Calculations with LAK in VASP 6.6.1 give the band gaps for the 16 crystals of space group R3m that contain sulfur in the table below. The atomic positions and cell shapes come from an earlier relaxation with PBEsol. The mean atomic mass column is read off the formula of each crystal and was not calculated.

| crystal | band gap (eV) | mean atomic mass (u) |
|---|---|---|
| Zn5SeS4 | 2.674 | 53 |
| MgCdSeS | 2.646 | 62 |
| Zn4CdS5 | 2.629 | 53 |
| Zn4Se3S | 2.450 | 66 |
| Zn3Cd2SeS4 | 2.196 | 63 |
| ScAgS2 | 1.696 | 54 |
| Cd2SeS | 1.521 | 84 |
| Cs2SI3Br3 | 1.155 | 102 |
| CdHgS2 | 0.840 | 94 |
| CdHg4S5 | 0.355 | 108 |
| Mn5SeS4 | 0.311 | 48 |
| Ge5Te2Se2S | 0.217 | 81 |
| Hg5SeS4 | 0.000 | 121 |
| NiS | 0.000 | 45 |
| Cr3Fe2S8 | 0.000 | 40 |
| AlAuS2 | 0.000 | 72 |

Knowing the band gap of a crystal in this table tells us little about its mean atomic mass. The 4 crystals that contain zinc have a mean band gap of 2.487 eV, the others one of 0.728 eV.